**Results for crystals that contain manganese: band gap and maximum atomic spin moment**

The band gap and maximum atomic spin moment of 12 crystals that contain manganese were computed with GPAW, using PBE, and are shown in the following table. Structural relaxation was done beforehand, with rev-vdW-DF2. The mean atomic mass is given by the formula of each crystal and was not computed.

```
crystal,band gap (eV),mean atomic mass (u),max. spin moment of an atom (μB)
MnI2 (C2/m),1.247,102.91,4.22
MnBr2 (C2/m),1.656,71.58,4.29
MnGeP2Se6 (C2),0.455,66.33,4.09
Mn2As3P2Br3 (P31m),0.000,63.63,3.91
MnPtS4 (P2/m),0.000,63.04,2.83
Mn2As3P2Br2Cl (Cm),0.000,59.18,3.91
Mn2As3P2BrCl2 (Cm),0.000,54.74,3.90
Mn2P2Se3S3 (R3),0.850,50.49,4.07
Mn2As3P2Cl3 (P31m),0.000,50.29,3.95
MnSnCl6 (R3),1.056,48.29,4.35
MnCl2 (R-3m),2.030,41.95,4.36
MnNiP2S6 (C2),0.314,36.79,4.01
```

As a rule, the band gap is larger where the maximum atomic spin moment is larger, though the rule is not strict. Compare MnGeP2Se6 with Mn2P2Se3S3. The maximum atomic spin moment of MnGeP2Se6 is larger (4.09 μB against 4.07 μB), while its band gap is smaller (0.455 eV against 0.850 eV), contrary to the tendency. No crystal in the table exceeds the maximum atomic spin moment of MnCl2, which is 4.36 μB, and none falls below that of MnPtS4, which is 2.83 μB.